Worked example: surface energy and mean nearest-neighbour distance of films that contain gallium

We begin with a table of 6 films that contain gallium, giving the surface energy and mean nearest-neighbour distance of each as calculated with PET-OMAD-S in the program UPET 0.3.1.

```
crystal	crystal structure	film	surface energy (J/m²)	mean nearest-neighbour distance (Å)
GaIn4SbAs4(11-20)	R3m	6.5 Å	0.54	2.5936
AlGaBiAs(11-20)	R3m	6.5 Å	0.44	2.5338
AlGa2InAs4(11-20)	R3m	4.1 Å	0.54	2.4359
Ga2SbP(11-20)	P3m1	8.3 Å	0.47	2.4058
Al2GaP3(11-20)	P3m1	5.8 Å	1.02	2.3335
GaIn2N3(100)	Cmc2_1	10.4 Å	1.54	2.0025
```

The mean nearest-neighbour distance is largest for GaIn4SbAs4(11-20) (2.5936 Å) and smallest for GaIn2N3(100) (2.0025 Å). Crystals with a larger mean nearest-neighbour distance tend, on the whole, to have a lower surface energy. Compare GaIn4SbAs4(11-20) with Ga2SbP(11-20). The mean nearest-neighbour distance of GaIn4SbAs4(11-20) is larger (2.5936 Å against 2.4058 Å), while its surface energy is higher (0.54 J/m² against 0.47 J/m²).